# Crystals that contain caesium compared by band gaps

Here we compare 9 crystals that contain caesium by their band gaps. The values are not measured but calculated, with LDA+SOC in GPAW 26.7.0. All structures had first been relaxed with PBEsol, and the calculations were then done on them. Note the difference in kind: the mean atomic mass comes from the formula, not from the calculations.

<table>
<tr><th>crystal</th><th>structure</th><th>mean atomic mass (u)</th><th>band gap (eV)</th></tr>
<tr><td>CsKInAgBr6</td><td>F-43m</td><td>87.4</td><td>0.0</td></tr>
<tr><td>Cs2InAgBr6</td><td>Fm-3m</td><td>96.8</td><td>0.0</td></tr>
<tr><td>CsCdBr3</td><td>P6_3/mmc</td><td>97.0</td><td>2.5</td></tr>
<tr><td>Cs2MgCdBr6</td><td>P-3m1</td><td>88.2</td><td>3.0</td></tr>
<tr><td>CsBr</td><td>CsCl type</td><td>106.4</td><td>4.0</td></tr>
<tr><td>CsCl</td><td>zinc blende</td><td>84.2</td><td>4.1</td></tr>
<tr><td>CsCl</td><td>rock salt</td><td>84.2</td><td>4.5</td></tr>
<tr><td>CsCl</td><td>CsCl type</td><td>84.2</td><td>5.0</td></tr>
<tr><td>Cs2TiF6</td><td>P-3m1</td><td>47.5</td><td>5.0</td></tr>
</table>

By and large, the band gap falls as the mean atomic mass rises in this table, so that a higher mean atomic mass usually means a smaller band gap. The tendency has exceptions. One is CsBr, which has a higher mean atomic mass than CsKInAgBr6 (106.4 u against 87.4 u) but a band gap of 4.0 eV, larger than the 0.0 eV of CsKInAgBr6. Among the crystals listed, 5 contain bromine. Their band gap averages 1.9 eV, compared with 4.7 eV for the others.

Calculations of this kind do not show whether all of these crystals can actually be made, and some of them exist only on paper.